Computed minimum direct gap, electron affinity and ionisation energy for films with (11-20) faces

In the following table, 11 films with (11-20) faces are compared by their minimum direct gap, electron affinity and ionisation energy, as calculated with HSEsol in VASP 6.6.1. Structural relaxation preceded the calculations and was carried out with PBE.

```
crystal,crystal structure,film,minimum direct gap (eV),electron affinity (eV),ionisation energy (eV)
CsNaF2(11-20),R-3m,9.5 Å,5.998,0.910,6.908
MgCdSe2(11-20),P3m1,8.6 Å,2.898,3.853,6.751
GaAlAs2(11-20),R3m,10.2 Å,1.702,4.215,5.611
Al3As2P(11-20),P3m1,10.0 Å,1.685,4.478,5.960
Hg2SeS(11-20),P3m1,8.7 Å,1.565,4.681,6.246
In2SbAs(11-20),P3m1,6.8 Å,1.544,4.162,5.449
Al2SbAs(11-20),P3m1,6.3 Å,1.531,4.405,5.581
GeSn2Te2Se(11-20),P3m1,4.3 Å,1.493,3.837,5.202
AlB2P3(11-20),P3m1,8.5 Å,1.483,4.551,5.641
GaInAs2(11-20),R3m,6.3 Å,1.290,4.465,5.402
SnPbTeS(11-20),R3m,6.6 Å,1.082,4.021,4.800
```

Values of the minimum direct gap extend from 5.998 eV in the case of CsNaF2(11-20) to 1.082 eV in the case of SnPbTeS(11-20). A larger minimum direct gap tends to go with a higher ionisation energy, although the relation is not strict. The tendency does not hold for In2SbAs(11-20) and AlB2P3(11-20): In2SbAs(11-20) has the larger minimum direct gap of the two, 1.544 eV against 1.483 eV, but its ionisation energy, 5.449 eV, is lower than that of AlB2P3(11-20), 5.641 eV. The comparison of GaAlAs2(11-20) with Hg2SeS(11-20) also runs against the tendency. With a minimum direct gap of 1.702 eV, compared with 1.565 eV for Hg2SeS(11-20), GaAlAs2(11-20) has the larger minimum direct gap of the two, but its ionisation energy is lower: 5.611 eV against 6.246 eV.